# Table of crystals of space group R-3m that contain iridium with computed formation energies

Here we have 9 crystals of space group R-3m that contain iridium. Their formation energies were computed with LDA, using SIESTA. The formula alone gives the mean atomic mass, so that column does not depend on the calculations.

```
crystal	mean atomic mass (u)	formation energy (eV/atom)
Al4NiIrRu2	70.12	-0.8116
AlIr	109.60	-0.6395
AuIrS2	113.33	-0.3757
NiPt2IrSi2	116.21	-0.1033
FeIr	124.03	-0.0584
AlCu6Ir	75.06	0.0031
CoIr	125.58	0.0309
NiIr	125.46	0.0340
AuIrSe2	136.78	0.0727
```

Of all entries, AuIrSe2 has the highest formation energy, at 0.0727 eV/atom, and Al4NiIrRu2 the lowest, at -0.8116 eV/atom. As a rule, crystals with a higher formation energy here also have a higher mean atomic mass, though not every pair follows it. The tendency does not hold for AlCu6Ir compared with AuIrS2. Although the formation energy of AlCu6Ir is higher, at 0.0031 eV/atom against -0.3757 eV/atom, its mean atomic mass of 75.06 u is lower than the 113.33 u of AuIrS2. A mean formation energy of -0.4827 eV/atom holds for the 3 crystals that contain aluminium, while the rest average -0.0666 eV/atom.